### The density and mean nearest-neighbour distance of crystals that contain tantalum

The table below lists the density and mean nearest-neighbour distance of 10 crystals that contain tantalum, as calculated with PBEsol in VASP. The mean atomic mass was determined from the chemical formula and not from the calculations.

| crystal | structure | density (g/cm³) | mean atomic mass (u) | mean nearest-neighbour distance (Å) |
|---|---|---|---|---|
| Ta2W3C2N3 | Amm2 | 15.61 | 98 | 2.1881 |
| Ta2W2Si3Ge | Pmm2 | 12.06 | 111 | 2.5639 |
| TiTaWC3 | I4mm | 11.95 | 75 | 2.1272 |
| TaC | R3m | 11.64 | 96 | 2.0687 |
| TiTaSiGe | Pm | 8.93 | 82 | 2.5225 |
| Ti3TaNb2C6 | P2/m | 7.69 | 49 | 2.1647 |
| Ba2TaFeO6 | P4/mmm | 7.69 | 61 | 2.1327 |
| TaNbH2O6 | R3 | 6.93 | 37 | 1.5505 |
| LaY5Ta2O14 | C2/m | 6.72 | 53 | 2.0867 |
| CsLiTa2O6 | Pmm2 | 5.54 | 60 | 1.9789 |

The mean nearest-neighbour distance and the density generally rose together: a larger mean nearest-neighbour distance mostly went with a higher density. This tendency did not hold for Ti3TaNb2C6 and TaC. Although Ti3TaNb2C6 had the larger mean nearest-neighbour distance (2.1647 Å against 2.0687 Å), its density of 7.69 g/cm³ was lower than the 11.64 g/cm³ of TaC. Although their mean nearest-neighbour distance was almost identical, 2.0687 Å for TaC and 2.0867 Å for LaY5Ta2O14, the two differed clearly in density, with 11.64 g/cm³ against 6.72 g/cm³. No crystal in the table exceeded Ta2W2Si3Ge in mean nearest-neighbour distance (2.5639 Å), and none fell below TaNbH2O6 (1.5505 Å).